**Calculated density, volume per atom and formation energy for crystals of four elements**

We take 13 crystals of four elements and compare their density, volume per atom and formation energy, calculated with PBEsol using VASP. No calculation is needed for the mean atomic mass, since the formula fixes it.

| crystal | mean atomic mass (u) | density (g/cm³) | volume per atom (Å³) | formation energy (eV/atom) |
|---|---|---|---|---|
| Ga2In4Sb3As3 (Amm2) | 99.06 | 6.87 | 23.9 | 0.0012 |
| TaPb2BiO6 (Amm2) | 90.03 | 8.99 | 16.6 | -1.7363 |
| ZrTiCo2Sb2 (P-4m2) | 83.41 | 7.98 | 17.4 | -0.7540 |
| Al2Ga5Sb4P3 (R3m) | 70.18 | 4.67 | 24.9 | -0.1906 |
| Al8CuIr2Ru (Cmmm) | 63.74 | 6.36 | 16.6 | -0.4342 |
| CaSn2PbO6 (Fm-3m) | 58.07 | 7.25 | 13.3 | -1.8218 |
| TaNbCu6S8 (P-42m) | 56.98 | 4.73 | 20.0 | -0.6275 |
| Sc2GaAs2P (P-6m2) | 56.74 | 3.83 | 24.6 | -0.4988 |
| YAlIn2N4 (I-4m2) | 50.19 | 6.86 | 12.1 | -0.5895 |
| La2CrFeO6 (R-3) | 48.17 | 6.90 | 11.6 | -2.6994 |
| LiLaTi2O6 (P4/mmm) | 33.76 | 4.89 | 11.5 | -3.1324 |
| NaTi2PC (P4mm) | 32.34 | 2.87 | 18.7 | -0.3929 |
| Li2GaRhO4 (P-3m1) | 31.31 | 4.62 | 11.2 | -1.5026 |

Sort by volume per atom and the formation energy mostly climbs along, though a few crystals step out of line. The trend fails for TaNbCu6S8 and Al8CuIr2Ru. TaNbCu6S8 leads in volume per atom, 20.0 Å³ to 16.6 Å³, and yet its formation energy of -0.6275 eV/atom is lower than the -0.4342 eV/atom of Al8CuIr2Ru.